The table lists the minimum direct gap and mean nearest-neighbour distance of 15 films with (001) faces, calculated with PBE in GPAW.

```
crystal        crystal structure                    film  minimum direct gap (eV)  mean nearest-neighbour distance (Å)
InAs(001)                   Pa-3                  11.3 Å                     0.34                                2.628
GaSb(001)                   Pa-3                   7.5 Å                     0.67                                2.659
SnS2(001)                  Fd-3m                  13.2 Å                     0.83                                2.556
Bi2Se3(001)                 Pnma                   5.7 Å                     0.95                                2.694
PtSiS(001)                 P2_13                   5.8 Å                     1.16                                2.252
Mg2ZnO3(001)                   –  9 Å, Mg at the surface                     1.34                                2.049
KNa2AuO2(001)               Pnnm                   4.0 Å                     1.36                                2.174
AlGaS3(001)                 C2/m                  13.8 Å                     1.52                                2.298
NbNO(001)                 P2_1/c                   7.7 Å                     1.85                                1.907
AgBr(001)              rock salt                  11.7 Å                     2.11                                2.867
HfSnO4(001)                 P2/c                  10.6 Å                     2.18                                2.065
TiO2(001)                   Pnma                  13.6 Å                     2.65                                1.855
AlN(001)               rock salt                   8.1 Å                     3.25                                2.026
HfSiO4(001)               P2_1/c                  10.0 Å                     3.31                                1.800
SiO2(001)               P4_12_12                   8.8 Å                     3.67                                1.607
```

The data show a tendency for the minimum direct gap to be smaller in crystals whose mean nearest-neighbour distance is larger. AgBr(001) and PtSiS(001) depart from this tendency. AgBr(001) has the larger mean nearest-neighbour distance (2.867 Å against 2.252 Å), yet its minimum direct gap (2.11 eV) is larger than that of PtSiS(001) (1.16 eV). The mean nearest-neighbour distance of AgBr(001), 2.867 Å, is the largest mean nearest-neighbour distance in the set. At the other end lies SiO2(001), with 1.607 Å.